Below are 14 point defects in crystals that contain gallium with their maximum shift of a host atom, outward shift of the neighbours and maximum gap near the Fermi level, as calculated in VASP with r2SCAN.

```json
[
  {"crystal": "ScAl2Ga3N6", "crystal structure": "Cm", "defect": "Al vacancy (site 1 of 2), cell of 35 atoms", "max. shift of a host atom (Å)": 0.265, "mean outward shift of neighbours (Å)": 0.2, "max. gap near the Fermi level (eV)": 1.65},
  {"crystal": "Ga5In3N8", "crystal structure": "P3m1", "defect": "In-on-Ga antisite (site 5 of 5), cell of 48 atoms", "max. shift of a host atom (Å)": 0.166, "mean outward shift of neighbours (Å)": 0.2, "max. gap near the Fermi level (eV)": 0.51},
  {"crystal": "GaAlAs2", "crystal structure": "Cm", "defect": "As-on-Ga antisite (site 3 of 3), cell of 36 atoms", "max. shift of a host atom (Å)": 0.144, "mean outward shift of neighbours (Å)": 0.1, "max. gap near the Fermi level (eV)": 0.40},
  {"crystal": "AlGa2InAs4", "crystal structure": "Pm", "defect": "In-on-Ga antisite (site 1 of 2), cell of 32 atoms", "max. shift of a host atom (Å)": 0.143, "mean outward shift of neighbours (Å)": 0.1, "max. gap near the Fermi level (eV)": 0.72},
  {"crystal": "Al2Ga2InN5", "crystal structure": "R3m", "defect": "N vacancy (next to 4 Al), cell of 29 atoms", "max. shift of a host atom (Å)": 0.108, "mean outward shift of neighbours (Å)": 0.1, "max. gap near the Fermi level (eV)": 1.59},
  {"crystal": "Al2Ga4As3P3", "crystal structure": "P3m1", "defect": "P-on-Al antisite (next to 4 P), cell of 36 atoms", "max. shift of a host atom (Å)": 0.094, "mean outward shift of neighbours (Å)": 0.0, "max. gap near the Fermi level (eV)": 0.29},
  {"crystal": "AlGa4Sb5", "crystal structure": "Imm2", "defect": "Al-on-Ga antisite (site 2 of 2), cell of 30 atoms", "max. shift of a host atom (Å)": 0.014, "mean outward shift of neighbours (Å)": 0.0, "max. gap near the Fermi level (eV)": 0.75},
  {"crystal": "AlGa2As3", "crystal structure": "I-4m2", "defect": "Ga-on-Al antisite, cell of 30 atoms", "max. shift of a host atom (Å)": 0.003, "mean outward shift of neighbours (Å)": 0.0, "max. gap near the Fermi level (eV)": 1.31},
  {"crystal": "Ga5InN6", "crystal structure": "P3m1", "defect": "N vacancy (site 1 of 6), cell of 35 atoms", "max. shift of a host atom (Å)": 0.266, "mean outward shift of neighbours (Å)": -0.1, "max. gap near the Fermi level (eV)": 1.19},
  {"crystal": "Al6GaSb2As5", "crystal structure": "R3m", "defect": "As-on-Sb antisite (site 2 of 2), cell of 42 atoms", "max. shift of a host atom (Å)": 0.152, "mean outward shift of neighbours (Å)": -0.1, "max. gap near the Fermi level (eV)": 0.60},
  {"crystal": "CsGaS2", "crystal structure": "C2/c", "defect": "S vacancy, cell of 31 atoms", "max. shift of a host atom (Å)": 0.290, "mean outward shift of neighbours (Å)": -0.2, "max. gap near the Fermi level (eV)": 2.71},
  {"crystal": "Al2GaSb2As", "crystal structure": "Imm2", "defect": "Al vacancy, cell of 29 atoms", "max. shift of a host atom (Å)": 0.403, "mean outward shift of neighbours (Å)": -0.3, "max. gap near the Fermi level (eV)": 0.64},
  {"crystal": "AlGa2SbAs2", "crystal structure": "Imm2", "defect": "Al vacancy, cell of 29 atoms", "max. shift of a host atom (Å)": 0.508, "mean outward shift of neighbours (Å)": -0.3, "max. gap near the Fermi level (eV)": 0.40},
  {"crystal": "GaSe", "crystal structure": "–", "defect": "Ga vacancy, sheet, cell of 35 atoms", "max. shift of a host atom (Å)": 1.180, "mean outward shift of neighbours (Å)": -0.6, "max. gap near the Fermi level (eV)": 1.13}
]
```

There is no clear pattern linking the maximum gap near the Fermi level to the maximum shift of a host atom in this table. The 7 crystals that contain arsenic have a mean maximum gap near the Fermi level of 0.62 eV, the others one of 1.36 eV. The largest maximum gap near the Fermi level in the table belongs to the S vacancy in CsGaS2 (2.71 eV), the smallest maximum gap near the Fermi level to the P-on-Al antisite in Al2Ga4As3P3 (0.29 eV).